This table collects the calculated defect formation energy, maximum shift of a host atom and outward shift of the neighbours of 11 point defects in crystals that contain cadmium. The unnamed code serves for all calculations, which use r2SCAN.

```
crystal,crystal structure,defect,defect formation energy (eV),max. shift of a host atom (Å),mean outward shift of neighbours (Å)
ZnCd5Te5S,P3m1,"S-on-Te antisite (site 2 of 5), cell of 36 atoms",-0.075,0.25,-0.233
Zn3Cd4SeS6,R3m,"Cd vacancy (site 1 of 4), cell of 41 atoms",4.277,0.19,-0.185
Zn2Cd2HgS5,R3m,"Cd vacancy (site 2 of 2), cell of 29 atoms",3.983,0.20,-0.150
MgZn2Cd3O6,P3m1,"O vacancy (site 3 of 6), cell of 35 atoms",3.614,0.48,-0.098
ZnCdTeSe,Cm,"Cd-on-Te antisite (site 2 of 3), cell of 24 atoms",3.022,0.83,-0.063
Cd6SnO8,Fm-3m,"O vacancy (6-fold site), cell of 29 atoms",3.460,0.04,-0.040
ZnCd3S4,P-43m,"Zn vacancy, cell of 31 atoms",4.822,0.05,0.011
CdPbTe2,R-3m,"Cd vacancy, cell of 27 atoms",1.542,0.10,0.084
ZnAl3GaCdO8,R3m,"Al vacancy, cell of 27 atoms",12.131,0.26,0.186
In2CdSiAs4,I-42m,"In-on-Si antisite, cell of 32 atoms",0.489,0.23,0.222
Mg2ZnCdO4,Cm,"Zn vacancy, cell of 31 atoms",6.270,0.50,0.273
```

The Cd-on-Te antisite in ZnCdTeSe has the largest maximum shift of a host atom in the table (0.83 Å), and the O vacancy in Cd6SnO8 has the smallest maximum shift of a host atom (0.04 Å). In this set, the outward shift of the neighbours does not follow the maximum shift of a host atom in any evident way. We split the table into the 8 crystals that contain zinc and the others. Their mean maximum shift of a host atom is 0.34 Å and 0.12 Å, respectively. Defect energies refer to neutral defects, with atoms exchanged with the pure elements.